## Computed values for point defects in crystals that contain phosphorus: distance to the site's neighbours, substitution energy and change in volume per atom

This table gives 11 point defects in crystals that contain phosphorus and their distance to the site's neighbours, substitution energy and change in volume per atom. All values come from MACE-MPA-0 calculations run in MACE.

```
crystal      crystal structure                      defect  mean distance to neighbours (Å)  substitution energy (eV)  change in volume (%)
Al2GaIn2P5                 R3m  Sb-doped, cell of 30 atoms                            2.639                       0.6                 2.183
YP5                     P2_1/m  Sr-doped, cell of 36 atoms                            3.123                       0.8                 1.625
Ga2PN                     P3m1   O-doped, cell of 32 atoms                            2.170                      -2.3                 0.589
Ga2AsP                   P-4m2  Si-doped, cell of 32 atoms                            2.387                       1.2                 0.553
Ga2SbP                    P3m1  Te-doped, cell of 36 atoms                            2.727                      -0.4                 0.364
MgRh6P4                  P-6m2   O-doped, cell of 33 atoms                            2.628                       3.6                 0.304
Cu6As2P3Br3                 R3  Si-doped, cell of 28 atoms                            2.373                       0.2                 0.256
CdSnP2                     R3m  In-doped, cell of 28 atoms                            2.623                      -0.3                 0.139
Ca2Be4As3P                  Cm  Si-doped, cell of 50 atoms                            2.300                       1.6                -0.077
Al4SbP3                  P-43m  Si-doped, cell of 32 atoms                            2.383                       0.3                -1.162
InP                zinc blende  Fe-doped, cell of 32 atoms                            2.360                       1.1                -2.330
```

The substitution energy ranges from -2.3 eV for O-doped Ga2PN to 3.6 eV for O-doped MgRh6P4. The substitution energy does not follow the change in volume per atom in any clear way here. The mean substitution energy is -0.2 eV for the 4 crystals that contain gallium. It is 1.0 eV for the rest.